Results for films that contain silicon: electron affinity, minimum direct gap and ionisation energy

Using CP2K at the PBE+D3 level, we calculated the electron affinity, minimum direct gap and ionisation energy of 13 films that contain silicon. The results are tabulated below. The geometries used here were obtained from an earlier relaxation with PBE.

| crystal | crystal structure | film | electron affinity (eV) | minimum direct gap (eV) | ionisation energy (eV) |
|---|---|---|---|---|---|
| SiGeO4(001) | P2_1/c | 4.7 Å | 4.22 | 4.01 | 8.23 |
| SiO2(0001) | P3_121 | 7.4 Å | 4.89 | 3.69 | 8.54 |
| SiC(10-10) | wurtzite | 13.4 Å, H-capped | 2.20 | 3.04 | 4.93 |
| SiCO4(010) | Cc | 11.7 Å | 5.44 | 3.01 | 8.45 |
| Si5S2O8(001) | – | 9 Å, S at the surface | 4.24 | 2.86 | 7.07 |
| Li4SiGeS6(010) | Cm | 11.8 Å | 3.64 | 2.46 | 6.05 |
| Si5Se2O8(001) | – | 9 Å, Se at the surface | 4.06 | 2.42 | 6.43 |
| Si3N4(0001) | P6_3/m | 7.3 Å | 3.97 | 1.97 | 5.87 |
| SnSiO4(100) | P-42_1m | 6.8 Å | 5.85 | 1.91 | 7.77 |
| Si5Te2O8(001) | – | 9 Å, Te at the surface | 4.05 | 1.61 | 5.56 |
| ZnSiAsP(11-20) | R3m | 3.9 Å | 4.42 | 0.63 | 4.92 |
| Si2GeC(110) | Pmc2_1 | 6.0 Å | 4.47 | 0.43 | 4.85 |
| SrAl2Si2(10-11) | P-3m1 | 6.5 Å | 4.04 | 0.24 | 4.27 |

Sorting the table by minimum direct gap shows the ionisation energy generally increasing as well, with some exceptions. SiC(10-10) and SnSiO4(100) go against this tendency. SiC(10-10) has the larger minimum direct gap (3.04 eV against 1.91 eV), yet its ionisation energy is lower (4.93 eV against 7.77 eV).